In the unnamed code, with PBEsol, the lattice parameter c, c-axis Drude plasma energy and minimum optical phonon frequency were calculated for 19 crystals of the NiAs type, and the table reports the results. The mean atomic mass is not a calculated result but follows from the formula.

| crystal | c (Å) | c-axis Drude plasma energy (eV) | min. optical phonon at Γ (cm⁻¹) | mean atomic mass (u) |
|---|---|---|---|---|
| CuS | 5.20 | 7.35 | 89.52 | 48 |
| CdAu | 5.42 | 7.06 | 83.61 | 155 |
| PdTe | 5.62 | 6.85 | 77.96 | 117 |
| NiTe | 5.17 | 6.73 | 99.72 | 93 |
| PtGe | 5.36 | 6.49 | 52.45 | 134 |
| PtSb | 5.47 | 6.25 | 53.44 | 158 |
| PdSe | 5.64 | 6.16 | 86.98 | 93 |
| PdS | 5.65 | 5.87 | 88.22 | 69 |
| PdSn | 5.49 | 5.84 | 110.25 | 113 |
| NiS | 5.07 | 5.75 | 93.78 | 45 |
| PtSn | 5.43 | 5.72 | 76.83 | 157 |
| NiSn | 5.01 | 5.31 | 138.44 | 89 |
| CoTe | 5.20 | 5.07 | 104.42 | 93 |
| NbPt | 5.31 | 4.69 | 82.25 | 144 |
| NbN | 5.51 | 3.91 | 176.25 | 53 |
| ScTe | 6.94 | 3.74 | 120.06 | 86 |
| ZrS | 7.01 | 3.72 | 179.34 | 62 |
| ZrTe | 7.86 | 2.76 | 129.05 | 109 |
| NbCu | 4.66 | 2.68 | 139.08 | 78 |

Where the c-axis Drude plasma energy is higher, the minimum optical phonon frequency is usually lower. An exception is NiTe against PtSn: NiTe has the higher c-axis Drude plasma energy of the two (6.73 eV against 5.72 eV), yet its minimum optical phonon frequency of 99.72 cm⁻¹ is higher than that of PtSn (76.83 cm⁻¹).

Likewise, CuS has a higher c-axis Drude plasma energy than PtSb (7.35 eV and 6.25 eV, respectively), but the minimum optical phonon frequency of CuS is higher, at 89.52 cm⁻¹ against 53.44 cm⁻¹. The c-axis Drude plasma energy ranges from 2.68 eV for NbCu to 7.35 eV for CuS.